Crystals of space group Pm-3m: Debye temperature and formation energy

Each row holds one of 10 crystals of space group Pm-3m, together with its Debye temperature and formation energy. The values come from r2SCAN calculations run in GPAW.

| crystal | elastic Debye temperature (K) | formation energy (eV/atom) |
|---|---|---|
| Sc3MnS4 | 495.4 | -1.8705 |
| NaLi3Br4 | 264.8 | -1.8313 |
| Na3LiBr4 | 239.3 | -1.8705 |
| CaSn3Se4 | 259.0 | -0.8848 |
| LaB6 | 830.9 | -0.6250 |
| Ca3SnSe4 | 303.6 | -1.8408 |
| Na3LiH4 | 608.7 | -0.2917 |
| Sc3TlC | 468.9 | -0.8159 |
| SrB6 | 883.9 | -0.5231 |
| Hf3TaC4 | 573.6 | -1.0607 |

Crystals with a higher formation energy mostly have a higher Debye temperature as well, though the rule does not hold for every pair. For CaSn3Se4 and Sc3MnS4 the tendency is reversed: formation energy -0.8848 eV/atom against -1.8705 eV/atom, Debye temperature 259.0 K against 495.4 K, so CaSn3Se4 has the higher formation energy but the lower Debye temperature. With a formation energy of -0.8159 eV/atom against -1.0607 eV/atom for Hf3TaC4, Sc3TlC has the higher formation energy of the two. Here too the tendency fails, since the Debye temperature of Sc3TlC (468.9 K) is lower than that of Hf3TaC4 (573.6 K).